Results for sheets that contain selenium: ionisation energy and electron affinity

Using GPAW, PW91 calculations were carried out for 6 sheets that contain selenium. The table holds their calculated ionisation energy and electron affinity. The crystal structures had been relaxed with rev-vdW-DF2 before these calculations.

| crystal | form | ionisation energy (eV) | electron affinity (eV) |
|---|---|---|---|
| MoSe2 | 4 layers | 5.1 | 4.129 |
| WSe2 | turned 180°, Se over W | 5.0 | 3.639 |
| Ge2SeS | 3 layers | 4.7 | 3.620 |
| GeSe | 2 layers | 4.6 | 3.551 |
| WMoTe3Se | 2 layers | 4.5 | 3.592 |
| PbSe | single layer | 4.5 | 3.242 |

Where the ionisation energy was higher, the electron affinity was usually larger too. GeSe (ionisation energy 4.6 eV, electron affinity 3.551 eV) and WMoTe3Se (ionisation energy 4.5 eV, electron affinity 3.592 eV) did not fit: the crystal with the higher ionisation energy had the smaller electron affinity. The electron affinity was largest for MoSe2, with 4.129 eV, and smallest for PbSe, with 3.242 eV.